## Point defects in crystals that contain carbon: distance to the site's neighbours, maximum atomic spin moment and change in volume per atom

Here are calculated distance to the site's neighbours, maximum atomic spin moment and change in volume per atom for 18 point defects in crystals that contain carbon. The calculations were done with PBE in VASP 6.6.1.

```
crystal      crystal structure                      defect  mean distance to neighbours (Å)  max. spin moment of an atom (μB)  change in volume (%)
Ta2NbC3                   Immm                      25% Mn                             2.18                               2.6                 -2.67
MnCO3                     R-3c  Cu-doped, cell of 40 atoms                             2.21                               4.5                 -1.31
HfSiC2                    P3m1   N-doped, cell of 32 atoms                             1.81                               0.1                 -0.75
In2CS                      R3m  Ge-doped, cell of 28 atoms                             1.93                               0.2                 -0.66
NbWCN                     P3m1                    16.7% Ti                             2.24                               0.4                 -0.60
Cs4PdPtC4                P-3m1  Co-doped, cell of 40 atoms                             1.92                               1.1                 -0.41
TiSiC2                    P3m1   N-doped, cell of 48 atoms                             1.99                               0.1                 -0.40
NiCO3                     R-3c  Li-doped, cell of 40 atoms                             2.16                               1.6                 -0.33
MgCO3                     R-3c                     12.5% B                             1.37                               0.2                  0.63
Mg2Se3C2O3                  C2   F-doped, cell of 30 atoms                             1.50                               0.4                  0.69
Al6C3N2                   R-3m                     16.7% O                             2.17                               0.0                  0.86
Ti3Cr3Al2C4               P3m1                    16.7% Nb                             2.23                               1.5                  1.01
TiWCN                     P3m1                      25% Ta                             2.21                               0.6                  1.15
SiCO4                   C222_1                     12.5% N                             1.42                               0.6                  1.30
VSiC2                     P3m1                     5.56% P                             2.28                               0.0                  2.24
ZnCO3                     R-3c  Au-doped, cell of 30 atoms                             2.34                               0.5                  4.53
SiSnC2                  P6_3mc                      25% Bi                             2.53                               0.4                  7.20
SiC                     P6_3mc                    16.7% Sb                             2.39                               0.4                 18.24
```

Between change in volume per atom and maximum atomic spin moment there is no clear pattern in this table.